The net spin moments per atom of crystals that contain manganese

The table below lists the net spin moments per atom of 9 crystals that contain manganese, calculated with PBEsol in FLEUR MaX-R8.1. Prior to these calculations, the crystal structures were relaxed with PBE. The column for the mean atomic mass is derived from the formula of each crystal rather than from the calculations. Whether each of these crystals can actually be prepared is not determined by calculations of this type, and several exist only on paper.

| crystal | structure | net moment per atom (μB) | mean atomic mass (u) |
|---|---|---|---|
| MnFeNi | I4mm | 1.21 | 56.49 |
| NbMnP | Pnma | 0.34 | 59.61 |
| TaMn | Cmmm | 0.27 | 117.94 |
| Mn2BiCl | P-6m2 | 0.00 | 88.58 |
| MnRh2Ge | Heusler | 1.17 | 83.35 |
| MnIn2Ni4Re | P4/mmm | 0.59 | 88.19 |
| Na2Mn2AsP | P4mm | 0.00 | 43.63 |
| MnFe4Ni3Pt2 | P4mm | 1.72 | 84.46 |
| MnNi9Pt2 | P4/mmm | 0.82 | 81.11 |

For the crystals considered here, the net spin moment per atom and the mean atomic mass vary largely independently of each other. A mean net spin moment per atom of 1.08 μB is found for the 4 crystals that contain nickel, compared with 0.36 μB for the rest of the table.